Calculations with LDA in VASP 6.6.1 give the density and volume per atom of the 11 crystals of space group P4/mmm collected in the table. Unlike the other columns, the mean atomic mass was not calculated but taken from the formula.

| crystal | density (g/cm³) | mean atomic mass (u) | volume per atom (Å³) |
|---|---|---|---|
| SrCaTe2 | 4.864 | 95.72 | 32.679 |
| Sn2TeSe | 6.565 | 111.00 | 28.076 |
| Rb2CaCdCl6 | 3.251 | 53.61 | 27.387 |
| Mg2PbPBr3 | 4.920 | 75.21 | 25.387 |
| NbMo | 9.570 | 94.43 | 16.385 |
| InPd6Pb | 12.723 | 120.07 | 15.671 |
| Sr2TiPbO6 | 6.557 | 52.63 | 13.329 |
| CuMo | 10.134 | 79.75 | 13.067 |
| YScN2 | 5.351 | 40.47 | 12.558 |
| MnIr | 16.835 | 123.58 | 12.190 |
| TaVCN | 11.119 | 64.48 | 9.629 |

- Crystals with a higher density mostly have a smaller volume per atom.
- Not every pair fits, however. For NbMo and YScN2 the density is 9.570 g/cm³ and 5.351 g/cm³, and the volume per atom is 16.385 Å³ and 12.558 Å³, so the higher density here goes with the larger volume per atom.
- Density is the mean atomic mass divided by the volume per atom. For NbMo the volume per atom is larger than for YScN2, but the mean atomic mass is 94.43 u against 40.47 u, and this heavier mass is why NbMo ends up denser.
- Looking down the column for density, we find the highest value for MnIr (16.835 g/cm³) and the lowest for Rb2CaCdCl6 (3.251 g/cm³).